**Films that contain carbon and their band gap, electron affinity and ionisation energy**

So far, 8 films that contain carbon have been calculated with PBE in CP2K, and their band gap, electron affinity and ionisation energy are listed in the table. Before these calculations, all structures were relaxed with r2SCAN.

```
crystal	crystal structure	film	band gap (eV)	electron affinity (eV)	ionisation energy (eV)
MgC2(001)	I4/mmm	8.4 Å	2.716	4.248	6.964
Na2PdC2(11-20)	P-3m1	4.5 Å	1.281	1.952	3.232
Ag2CO3(001)	P2_1/m	4.9 Å	1.471	4.319	5.790
BaCSNCl(010)	P2_1/m	4.6 Å	4.189	2.252	6.441
Rb2PdC2(11-20)	P-3m1	8.0 Å	0.729	1.918	2.647
Rb2PtC2(11-20)	P-3m1	8.2 Å	0.382	1.920	2.302
KCSN(010)	Pbcm	16.4 Å	4.170	1.759	5.929
KSrCO3F(11-20)	P-6m2	5.2 Å	3.461	1.706	5.167
```

The largest band gap in the table belongs to BaCSNCl(010), at 4.189 eV, and the smallest to Rb2PtC2(11-20), at 0.382 eV. In general, the ionisation energy is higher where the band gap is larger, with some exceptions. Against this trend, KCSN(010) has a larger band gap than MgC2(001) (4.170 eV and 2.716 eV), but its ionisation energy of 5.929 eV is lower than the 6.964 eV of MgC2(001).